This table gives elastic constant C33, longitudinal speed of sound, Debye temperature and minimum optical phonon frequency for 12 crystals of space group P3m1. They were computed in UPET at the PET-OMat-S level.

```
crystal      C33 (GPa)  longitudinal speed of sound (km/s)  elastic Debye temperature (K)  min. optical phonon at Γ (cm⁻¹)
GaBN2              632                                 8.7                         773.61                              259
Si3PbC4            405                                 7.6                         659.16                               84
Si14GeC            211                                 8.0                         580.00                               52
AlMoN2             502                                 7.4                         539.41                              202
TiTa3Co8           345                                 5.3                         404.68                               45
Al4CoCu3           158                                 5.4                         370.19                               49
SiGe4Sn            118                                 4.6                         307.88                               44
SiGe3Sn2           110                                 4.4                         279.73                               39
Zn5HgSe2S4         117                                 4.4                         275.81                               26
Mg3Zn2CdSe6         84                                 4.1                         234.55                               25
Cd4TeSeS2           76                                 3.6                         185.94                               26
Cd4Hg2Se5S          75                                 3.3                         172.29                               19
```

Of all entries, GaBN2 has the highest minimum optical phonon frequency (259 cm⁻¹) and Cd4Hg2Se5S the lowest (19 cm⁻¹). Crystals with a higher Debye temperature mostly have a higher minimum optical phonon frequency as well. Si3PbC4 departs from this pattern relative to AlMoN2. Its Debye temperature is higher, 659.16 K against 539.41 K, while its minimum optical phonon frequency is lower, 84 cm⁻¹ against 202 cm⁻¹. Of the crystals, 4 contain selenium. Their mean minimum optical phonon frequency is 24 cm⁻¹, compared with 97 cm⁻¹ for the remainder.